**Mean nearest-neighbour distance, minimum optical phonon frequency, maximum zone-centre phonon frequency without LO shift and Fermi velocity of crystals of space group I4/mmm**

Calculated values of mean nearest-neighbour distance, minimum optical phonon frequency, maximum zone-centre phonon frequency without LO shift and Fermi velocity are given for 8 crystals of space group I4/mmm. The calculations used PBEsol in GPAW.

| crystal | mean nearest-neighbour distance (Å) | min. optical phonon at Γ (cm⁻¹) | max. phonon at Γ, no LO shift (cm⁻¹) | mean Fermi velocity (×10⁵ m/s) |
|---|---|---|---|---|
| Al2Cu | 2.61 | 165.6 | 278 | 11.569 |
| MgIn2 | 3.14 | 54.0 | 186 | 11.063 |
| LaC2 | 1.74 | 290.5 | 1657 | 7.459 |
| Hf2Au | 2.95 | 86.6 | 168 | 4.928 |
| Hf2Ag | 2.97 | 111.0 | 164 | 4.620 |
| PdIr2 | 2.66 | 128.2 | 195 | 4.152 |
| RbN2 | 1.72 | 168.9 | 1922 | 3.476 |
| TiH2 | 1.90 | 1151.4 | 1379 | 2.515 |

Where the mean nearest-neighbour distance is larger, the maximum zone-centre phonon frequency without LO shift is mostly lower. Compare MgIn2 with Hf2Au: the mean nearest-neighbour distance is 3.14 Å against 2.95 Å, so larger for MgIn2, while the maximum zone-centre phonon frequency without LO shift of MgIn2 is higher, 186 cm⁻¹ against 168 cm⁻¹. Of all the entries, MgIn2 has the largest mean nearest-neighbour distance, at 3.14 Å. The smallest mean nearest-neighbour distance, 1.72 Å, is found for RbN2.